# Shear modulus and Debye temperature of crystals that contain niobium from calculation

The shear modulus and Debye temperature in this table belong to 17 crystals that contain niobium and result from calculations with MACE-MPA-0 in MACE.

\begin{tabular}{lrrr}
\hline
crystal & structure & shear modulus (GPa) & elastic Debye temperature (K) \\
\hline
TaNbC2 & P4/nmm & 197.0 & 626 \\
TiTaNbNi9 & P4mm & 72.6 & 398 \\
NbCr2N3 & Immm & 71.5 & 507 \\
CsKNb2O6 & P4/mmm & 100.6 & 592 \\
TaNb3N4 & Pmm2 & 151.8 & 591 \\
Ta4NbVN6 & P3 & 81.3 & 392 \\
ZrNbSi & P3m1 & 18.3 & 219 \\
Nb6ZnSn & Pm-3 & 55.5 & 324 \\
Ta2NbGe6 & C222 & 116.3 & 442 \\
K6TaNbSe16 & C2 & 6.2 & 133 \\
TaNbO4 & Cmmm & 69.3 & 438 \\
NbSi4C5 & R3m & 103.2 & 761 \\
Nb2AsP & P-6m2 & 111.6 & 505 \\
TaNbV2O10 & Pm & 48.6 & 450 \\
Nb3Pt & Pm-3n & 90.8 & 364 \\
NbGaO4 & I-4m2 & 46.6 & 442 \\
NbWSiC & R3m & 59.4 & 346 \\
\hline
\end{tabular}

NbSi4C5 has the highest Debye temperature in the table, 761 K, and K6TaNbSe16 has the lowest, 133 K. Sort the table by Debye temperature, and the shear modulus mostly increases along with it.

Compare TaNbV2O10 and Nb3Pt: the Debye temperature is 450 K for TaNbV2O10 and 364 K for Nb3Pt, while the shear modulus is 48.6 GPa and 90.8 GPa. So TaNbV2O10 has the higher Debye temperature but a lower shear modulus. Split the table into the 3 crystals that contain carbon and the rest. The mean Debye temperature is 578 K in the first group and 414 K in the second.